# Results for Young's modulus, elastic constant C13 and elastic constant C33 of crystals that contain silicon

The table below lists the Young's modulus, elastic constant C13 and elastic constant C33 of 14 crystals that contain silicon. All values were calculated with PBEsol using the unnamed plane-wave code.

```
crystal,Young's modulus (GPa),C13 (GPa),C33 (GPa)
W2SiC (P-6m2),446.43,206.76,594.43
VMoSi2C4 (P3m1),224.99,157.10,409.04
PdSi (NiAs type),91.64,137.95,267.11
TiTa2Si2 (P4/mbm),334.87,135.18,335.16
V2CoNi2Si4 (P3m1),179.11,133.42,267.20
Al3Co4Si (R3),245.50,126.54,338.99
HfSiC2 (P6_3mc),154.23,125.47,267.69
WSiC2 (P6_3mc),295.42,125.20,486.38
VWSi3Ge (P4mm),383.75,92.89,438.77
SnSiO4 (P-3m1),68.84,79.69,224.26
K2La2Si3O10 (I4/mmm),177.60,74.92,131.05
Si5SnC6 (P3m1),373.88,62.43,498.66
SiSn (NiAs type),67.35,61.69,123.76
AlAgSiSe4 (I-4),52.89,32.53,56.07
```

Among the crystals listed, W2SiC has the highest Young's modulus, at 446.43 GPa, whereas the lowest Young's modulus, 52.89 GPa, belongs to AlAgSiSe4. As a rule, though not without exceptions, the crystals with the higher elastic constants C33 are also those with the higher Young's moduli. Comparison of VMoSi2C4 with TiTa2Si2 shows a departure from this pattern. The elastic constant C33 of VMoSi2C4 is higher (409.04 GPa compared with 335.16 GPa), whereas its Young's modulus is lower (224.99 GPa compared with 334.87 GPa). A mean Young's modulus of 375.20 GPa is obtained for the 3 crystals that contain tungsten, as compared with 179.17 GPa for the others.